**Calculation of density of states near the Fermi level and substitution energy for zinc-doped crystals**

For 13 zinc-doped crystals, the density of states near the Fermi level and substitution energy were calculated with r2SCAN using the unnamed plane-wave code, and the values are given below.

```
crystal,crystal structure,defect,DOS within 0.4 eV of the Fermi level (states/eV per atom),substitution energy (eV)
BaIn9Ir2,P6/mmm,"Zn-doped, cell of 24 atoms",0.205,0.32
Nb2GaC,P6_3/mmc,"Zn-doped, cell of 32 atoms",0.387,0.59
Pt2Si3,P6_3/mmc,"Zn-doped, cell of 30 atoms",0.259,2.35
Zr3AlIn2,P4/mmm,"Zn-doped, cell of 24 atoms",0.630,0.48
Al12CuRu,Amm2,"Zn-doped, cell of 56 atoms",0.378,0.22
GaMo2C,P6_3/mmc,"Zn-doped, cell of 32 atoms",0.541,0.33
ThAl2,cubic Laves,"Zn-doped, cell of 24 atoms",0.760,0.30
AlPd,P2_13,"Zn-doped, cell of 32 atoms",0.290,0.97
TiAlCu2,Heusler,"Zn-doped, cell of 32 atoms",0.398,0.44
AlCo,CsCl type,"Zn-doped, cell of 32 atoms",0.380,1.11
Th2Ga,I4/mcm,"Zn-doped, cell of 24 atoms",0.979,0.80
LaCu7O12,Im-3,"Zn-doped, cell of 40 atoms",0.352,-1.29
Fe,fcc,"Zn-doped, cell of 27 atoms",0.822,-0.17
```

For Zn-doped Th2Ga a density of states near the Fermi level of 0.979 states/eV per atom was obtained, the highest in the set, and for Zn-doped BaIn9Ir2 one of 0.205 states/eV per atom, the lowest. In this set, the density of states near the Fermi level and the substitution energy appear to be unrelated.